Calculated ionisation energy and band gap across films with (11-20) faces

The values of ionisation energy and band gap in the table come from PBE+D3(BJ) calculations in CP2K on 11 films with (11-20) faces. The crystal structures stem from an earlier PBE relaxation.

<table>
<tr><th>crystal</th><th>crystal structure</th><th>film</th><th>ionisation energy (eV)</th><th>band gap (eV)</th></tr>
<tr><td>GaIn4Sb5(11-20)</td><td>R3m</td><td>7.0 Å</td><td>4.60</td><td>0.298</td></tr>
<tr><td>AlInAsP(11-20)</td><td>R3m</td><td>10.3 Å</td><td>5.18</td><td>0.935</td></tr>
<tr><td>AlIn2As3(11-20)</td><td>P3m1</td><td>4.3 Å</td><td>5.19</td><td>1.728</td></tr>
<tr><td>InAs(11-20)</td><td>wurtzite</td><td>4.4 Å</td><td>5.20</td><td>1.831</td></tr>
<tr><td>Al3As2P(11-20)</td><td>P3m1</td><td>10.0 Å</td><td>5.54</td><td>0.899</td></tr>
<tr><td>MgZn2O3(11-20)</td><td>P3m1</td><td>8.2 Å</td><td>5.68</td><td>1.615</td></tr>
<tr><td>MgZnO2(11-20)</td><td>P3m1</td><td>6.6 Å</td><td>5.80</td><td>2.221</td></tr>
<tr><td>ZnCdSe2(11-20)</td><td>P3m1</td><td>4.2 Å</td><td>6.05</td><td>2.421</td></tr>
<tr><td>KBrO3(11-20)</td><td>R3m</td><td>6.0 Å</td><td>6.78</td><td>4.576</td></tr>
<tr><td>AlGaO3(11-20)</td><td>R-3</td><td>4.9 Å</td><td>6.86</td><td>1.944</td></tr>
<tr><td>CsBiF6(11-20)</td><td>R-3</td><td>8.2 Å</td><td>9.63</td><td>2.845</td></tr>
</table>

The table places KBrO3(11-20) at the top in band gap, with 4.576 eV, and GaIn4Sb5(11-20) at the bottom, with 0.298 eV. Where the band gap is larger, the ionisation energy is usually higher too. An exception is AlIn2As3(11-20), whose band gap of 1.728 eV is larger than that of Al3As2P(11-20) (0.899 eV), while its ionisation energy, 5.19 eV, is lower than that of Al3As2P(11-20), 5.54 eV. Averaged over the 4 crystals that contain indium, the band gap comes to 1.198 eV, against 2.360 eV for the rest.